# Table of elastic constant C33 and formation energy for crystals that contain titanium

Recorded below are the elastic constant C33 and formation energy of 12 crystals that contain titanium. Every value was calculated with PET-MAD-S 1.6 using UPET.

```
crystal,C33 (GPa),formation energy (eV/atom)
TiSiGe2 (P-4m2),114,0.3369
Ti3W3Sb2 (R32),270,-0.1755
TiTaZnPt (P4mm),224,-0.3405
Ti3SiB2 (P6_3/mmc),213,-0.4635
Ti3In3Ir2 (P-62m),238,-0.6034
Ti3W2Si3 (P6_3/mcm),403,-0.6307
Ti4AlInC2 (P-6m2),248,-0.8245
TiTa2NbC4 (R3m),392,-0.8256
Ti3VAl2N2 (P3m1),307,-1.1964
TiNbN2 (R3m),333,-1.3060
TiTa2Nb3N6 (P3m1),697,-1.4476
ScTiCN (R3m),472,-1.5024
```

TiSiGe2 shows the highest formation energy in the table (0.3369 eV/atom), ScTiCN the lowest (-1.5024 eV/atom). On the whole, the formation energy is lower where the elastic constant C33 is higher.

An exception is Ti3W2Si3: its elastic constant C33 is higher than that of Ti3VAl2N2 (403 GPa against 307 GPa), yet its formation energy is higher (-0.6307 eV/atom against -1.1964 eV/atom). For the 4 crystals that contain nitrogen, the mean formation energy comes to -1.3631 eV/atom. The remaining crystals average -0.4409 eV/atom.